# Table of lattice parameter a, degree of spin polarisation near the Fermi level and maximum atomic spin moment for crystals of the Cu3Au type

For this exercise we computed the lattice parameter a, degree of spin polarisation near the Fermi level and maximum atomic spin moment of 14 crystals of the Cu3Au type with PBEsol, using the unnamed code, and collected the results in the following table. Unlike the other columns, the mean atomic mass was not calculated but simply follows from the formula of each crystal.

| crystal | a (Å) | degree of spin polarisation (%) | mean atomic mass (u) | max. spin moment of an atom (μB) |
|---|---|---|---|---|
| MnBe3 | 3.224 | 48.97 | 20 | 0.98 |
| Mg3Mn | 4.249 | 51.54 | 32 | 3.68 |
| LiFe3 | 3.486 | 13.12 | 44 | 1.93 |
| AlFe3 | 3.599 | 13.09 | 49 | 2.28 |
| Ti3Mn | 3.932 | 0.83 | 50 | 2.19 |
| AlNi3 | 3.519 | 38.06 | 51 | 0.25 |
| TmMg3 | 4.669 | 74.04 | 60 | 1.29 |
| MnZn3 | 3.728 | 12.36 | 63 | 2.55 |
| Fe3Pd | 3.671 | 66.46 | 68 | 2.70 |
| Fe3Ag | 3.694 | 63.30 | 69 | 2.54 |
| MnPd3 | 3.854 | 1.60 | 94 | 3.85 |
| ErGa3 | 4.164 | 84.71 | 94 | 2.51 |
| GdIr3 | 4.016 | 13.70 | 183 | 6.86 |
| GdPt3 | 4.081 | 2.77 | 186 | 6.92 |

If you compare the degree of spin polarisation near the Fermi level with the maximum atomic spin moment, you will not find a consistent pattern in this table. The degree of spin polarisation near the Fermi level ranges from 0.83 % for Ti3Mn up to 84.71 % for ErGa3.